The calculations cover 7 films with (11-20) faces that contain oxygen. They were run with revPBE in SIESTA. The table collects the resulting band gap, electron affinity and ionisation energy. Structure relaxation was done separately, with PBE.

```
crystal           crystal structure    film  band gap (eV)  electron affinity (eV)  ionisation energy (eV)
NaNbO2(11-20)              P6_3/mmc   7.4 Å           0.15                   1.793                     1.9
Li2WGeO6(11-20)                 R-3  10.1 Å           2.11                   4.259                     6.4
LiAlO2(11-20)                  R-3m   4.2 Å           2.57                   2.561                     5.1
Li2TaNbO6(11-20)                R-3   7.8 Å           2.66                   3.956                     6.6
LaLuO3(11-20)                  P3m1   5.6 Å           3.09                   0.561                     3.6
LiTaO3(11-20)                   R3c  10.4 Å           3.47                   2.901                     6.4
ScAlMgO4(11-20)                 R3m   8.2 Å           3.83                   1.553                     5.4
```

Crystals with a larger electron affinity mostly have a higher ionisation energy as well. This is a tendency, not a strict rule. One exception is NaNbO2(11-20) against LaLuO3(11-20). NaNbO2(11-20) has the larger electron affinity (1.793 eV against 0.561 eV). Yet its ionisation energy is lower: 1.9 eV against 3.6 eV.

Among the crystals that contain lithium, 4 in all, the mean electron affinity is 3.419 eV. Among the remaining ones it is 1.302 eV. Li2WGeO6(11-20) has the largest electron affinity here, 4.259 eV. LaLuO3(11-20) has the smallest, 0.561 eV.